# Crystals of the CdI2 type: calculated band gaps

Using GPAW with TASK, I calculated the band gaps of 6 crystals of the CdI2 type, as listed below. The crystal structures had been relaxed with r2SCAN+D3(BJ) before these calculations. The mean atomic mass did not need a calculation and simply followed from the chemical formula.

```
crystal  band gap (eV)  mean atomic mass (u)
HfS2              1.87                  80.9
HfSe2             1.33                 112.1
SnSe2             1.34                  92.2
ZrS2              1.62                  51.8
SnS2              2.24                  60.9
PtS2              0.93                  86.4
```

- The band gap ranged from 0.93 eV for PtS2 up to 2.24 eV for SnS2.
- The mean atomic mass and the band gap tended to move in opposite directions: where the mean atomic mass was higher, the band gap was mostly smaller.
- HfS2 and ZrS2 did not fit this. The mean atomic mass of HfS2 was higher (80.9 u against 51.8 u), but its band gap was larger, 1.87 eV against 1.62 eV.